### Minimum direct gap, electron affinity and ionisation energy of films that contain aluminium

For 15 films that contain aluminium, we calculated the minimum direct gap, electron affinity and ionisation energy with PBEsol+D3(BJ) in GPAW, and the results are collected in the table below. For the geometries, we relied on an earlier relaxation with PBE.

```
crystal           crystal structure    film  minimum direct gap (eV)  electron affinity (eV)  ionisation energy (eV)
CaAl2Ge2(11-20)               P-3m1   4.2 Å                    0.910                    3.62                     4.4
AlBAs2(11-20)                   R3m   9.3 Å                    0.840                    4.43                     4.8
Al2CO(100)                     Ima2   7.9 Å                    0.317                    4.62                     4.8
Al2BN3(100)                  Cmc2_1  13.4 Å                    2.987                    2.00                     5.0
AlIn2As2P(010)                   Cm   6.3 Å                    0.900                    4.58                     5.2
Al2InAs3(010)                  Imm2   6.2 Å                    0.728                    5.01                     5.2
AlGa2As3(100)                  Imm2   4.1 Å                    1.882                    3.56                     5.3
Al2SbAs(11-20)                  R3m   4.2 Å                    1.780                    3.76                     5.4
Al2Ga3As3P2(100)               Imm2   4.0 Å                    1.861                    3.73                     5.6
Al4GaP5(100)                    I-4  17.4 Å                    1.121                    4.72                     5.6
AlN(10-10)                 wurtzite   8.1 Å                    2.598                    3.14                     5.7
Li2AlGaO4(010)                 C2/m   7.2 Å                    2.553                    3.31                     5.9
GaAlN2(11-20)                  P3m1   9.5 Å                    2.255                    3.63                     5.9
AlP(11-20)                 wurtzite   3.9 Å                    2.364                    3.83                     6.0
AlH3(11-20)                    R-3c   4.5 Å                    2.922                    3.44                     6.3
```

There is a clear tendency for the electron affinity to be smaller in crystals whose minimum direct gap is larger. Exceptions do occur. AlP(11-20) has a larger minimum direct gap than CaAl2Ge2(11-20) (2.364 eV against 0.910 eV), yet its electron affinity is larger (3.83 eV against 3.62 eV).

The 3 crystals that contain nitrogen have a mean minimum direct gap of 2.613 eV, compared with 1.515 eV for the rest. The minimum direct gap ranges from 0.317 eV for Al2CO(100) to 2.987 eV for Al2BN3(100).